## Crystals of four elements: calculated mean nearest-neighbour distance, density and degree of spin polarisation near the Fermi level

We compute the mean nearest-neighbour distance, density and degree of spin polarisation near the Fermi level of 10 crystals of four elements with r2SCAN, using VASP 6.6.1, and collect the results in the table below. Whether all of these crystals can be prepared remains open from such calculations, since some exist only on paper.

| crystal | structure | mean nearest-neighbour distance (Å) | density (g/cm³) | degree of spin polarisation (%) |
|---|---|---|---|---|
| Co3Pd2RuSi3 | Amm2 | 2.34 | 8.5 | 21.02 |
| Mn2AlGaIn2 | P4mm | 2.68 | 6.5 | 25.03 |
| TiSnPbC | P3m1 | 2.41 | 7.6 | 45.64 |
| Sr2FeBiO6 | P4/mmm | 2.15 | 6.5 | 50.59 |
| CoNi4Pd2Pt | P4mm | 2.49 | 11.7 | 61.78 |
| Sr2NiReO6 | I4/m | 2.07 | 7.0 | 97.89 |
| La2AlRuO6 | I4/m | 2.02 | 7.1 | 99.83 |
| La2GaRuO6 | I4/m | 2.07 | 7.4 | 99.99 |
| Sr2CrPbO6 | Fm-3m | 2.12 | 6.7 | 100.00 |
| La2InRuO6 | I4/m | 2.13 | 7.4 | 100.00 |

The degree of spin polarisation near the Fermi level grows steadily through La2AlRuO6 99.83 %, La2GaRuO6 99.99 %, La2InRuO6 100.00 %, where a single element descends its group. A larger mean nearest-neighbour distance mostly goes with a lower degree of spin polarisation near the Fermi level in this set. Sr2CrPbO6 and La2AlRuO6 illustrate a departure: the mean nearest-neighbour distance is 2.12 Å for Sr2CrPbO6 and 2.02 Å for La2AlRuO6, but the degree of spin polarisation near the Fermi level of Sr2CrPbO6 (100.00 %) is higher than that of La2AlRuO6 (99.83 %).